## Fermi velocity and formation energy of crystals of space group I4/mmm

Here we have calculated the Fermi velocity and formation energy for 15 crystals of space group I4/mmm, using rev-vdW-DF2 as the method and VASP as the program, and collected the results in a table.

| crystal | mean Fermi velocity (×10⁵ m/s) | formation energy (eV/atom) |
|---|---|---|
| Ni2Pt | 2.84 | -0.0345 |
| Al3Mo | 3.05 | -0.2527 |
| WGe2 | 4.62 | 0.0713 |
| WP2 | 6.70 | -0.0171 |
| TiGa3 | 5.46 | -0.3825 |
| HfSi2 | 5.40 | -0.3242 |
| SiGe2 | 11.02 | 0.4232 |
| TaAl3 | 3.44 | -0.3187 |
| TiAl3 | 4.52 | -0.4085 |
| TiGe3 | 4.68 | -0.1082 |
| FeNi2 | 3.49 | -0.0437 |
| Al3W | 3.87 | -0.1017 |
| HfH2 | 4.97 | -0.5133 |
| Cu2AgPt | 8.73 | -0.0498 |
| CaGe2 | 5.72 | -0.2804 |

If we sort the table by Fermi velocity, SiGe2 comes out on top with 11.02 ×10⁵ m/s, and Ni2Pt sits at the bottom with 2.84 ×10⁵ m/s. For these crystals, the Fermi velocity varies without any clear link to the formation energy. The mean Fermi velocity is 3.72 ×10⁵ m/s for the 4 crystals that contain aluminium and 5.78 ×10⁵ m/s for the crystals that remain.